Point defects in crystals that contain carbon: distance to the site's neighbours and change in volume per atom

The calculations used PET-MAD-S 1.6 as implemented in UPET 0.3.1. They were carried out for 14 point defects in crystals that contain carbon. The table gives the resulting distance to the site's neighbours and change in volume per atom.

| crystal | crystal structure | defect | mean distance to neighbours (Å) | change in volume (%) |
|---|---|---|---|---|
| C | diamond | P-doped, cell of 32 atoms | 1.7109 | 4.5 |
| Ti3NbC4 | R-3m | 6.25% P | 2.3454 | 2.7 |
| VC | rock salt | Nb-doped, cell of 32 atoms | 2.1399 | 2.3 |
| Ti3GeC2 | P6_3/mmc | 25% B | 2.2210 | 2.1 |
| Zr2Al4C5 | R-3m | 8.33% In | 2.2428 | 1.9 |
| Li2Se3C | P6_3/mcm | 25% B | 1.9435 | 1.7 |
| Si4GeC3 | Amm2 | Ga-doped, cell of 32 atoms | 2.1438 | 1.0 |
| SiSnC2 | I-42d | Pb-doped, cell of 32 atoms | 2.2619 | 0.8 |
| SiPbC2 | P3m1 | Al-doped, cell of 48 atoms | 2.0876 | 0.5 |
| Ti5Al2C3 | R-3m | Zn-doped, cell of 40 atoms | 2.9828 | -0.1 |
| Si4SnC5 | I-4m2 | Sb-doped, cell of 50 atoms | 2.0962 | -0.1 |
| Zr2CS | P6_3/mmc | Sc-doped, cell of 32 atoms | 2.3426 | -0.1 |
| Ga2Mo2C | P6_3/mmc | 6.25% V | 2.0260 | -0.6 |
| Ti2CN | R-3m | 25% O | 2.1927 | -0.6 |

The change in volume per atom and the distance to the site's neighbours show no clear relation in this table.